Calculations with PBE+D3(BJ) in VASP give the density and lattice parameter a of the 13 crystals of the CsCl type listed below. Unlike the other columns, the mean atomic mass comes from the chemical formula, not from the calculations.

```
crystal  density (g/cm³)  mean atomic mass (u)   a (Å)
NaCl                 2.4                  29.2  3.4388
CsI                  4.5                 129.9  4.5654
TiNi                 6.8                  53.3  2.9685
SnSe                 6.8                  98.8  3.6333
RbAu                 7.0                 141.2  4.0694
MgRh                 7.3                  63.6  3.0732
MgTl                 8.0                 114.3  3.6181
LiPb                 8.3                 107.1  3.4936
PbS                  8.5                 119.6  3.5962
BiS                  9.0                 120.5  3.5442
PbTe                 9.1                 167.4  3.9351
PbSe                 9.2                 143.1  3.7229
GaCo                 9.2                  64.3  2.8506
```

There is a tendency for the lattice parameter a to be larger in crystals whose mean atomic mass is higher. The tendency does not hold for BiS and SnSe. The mean atomic mass of BiS is higher (120.5 u against 98.8 u), but its lattice parameter a is smaller (3.5442 Å against 3.6333 Å). The lattice parameter a ranges from 2.8506 Å for GaCo to 4.5654 Å for CsI. The series PbS 3.5962 Å, PbSe 3.7229 Å, PbTe 3.9351 Å replaces one element by the next one down its group. The lattice parameter a increases at every step.